**A table of volume per atom, maximum zone-centre phonon frequency without LO shift and density for crystals that contain rubidium**

Calculated values of volume per atom, maximum zone-centre phonon frequency without LO shift and density for 11 crystals that contain rubidium are collected in the table. All calculations used MACE-MPA-0 and were run in MACE 0.3.16.

```
crystal                volume per atom (Å³)  max. phonon at Γ, no LO shift (cm⁻¹)  density (g/cm³)
RbNaSe (half-Heusler)                36.780                                114.23            2.821
RbNaO (P4/nmm)                       22.999                                427.01            2.995
CsRbCl2 (P-3m1)                      39.953                                142.32            3.006
Rb2LiLuCl6 (R-3m)                    28.830                                324.96            3.257
Rb3I2Br (P-3m1)                      48.474                                100.33            3.369
RbSn2As3O12 (R-3)                    15.460                                914.99            4.413
RbSn2Sb3O12 (R-3)                    17.415                                813.92            4.662
RbInSe (Cmcm)                        33.142                                119.04            4.664
RbScNb2O6 (I-42m)                    12.787                                633.66            5.353
RbSrLaTeO6 (F-43m)                   16.014                                712.18            5.554
RbRu2BiO6 (P4/mmm)                   12.790                                700.22            7.694
```

Crystals with a higher maximum zone-centre phonon frequency without LO shift tend to have a smaller volume per atom. One departure from this trend concerns RbSn2Sb3O12 and RbScNb2O6. Although the maximum zone-centre phonon frequency without LO shift of RbSn2Sb3O12 is higher (813.92 cm⁻¹ versus 633.66 cm⁻¹), its volume per atom is larger (17.415 Å³ versus 12.787 Å³). Averaged over the 6 crystals that contain oxygen, the maximum zone-centre phonon frequency without LO shift is 700.33 cm⁻¹, against 160.18 cm⁻¹ for the rest.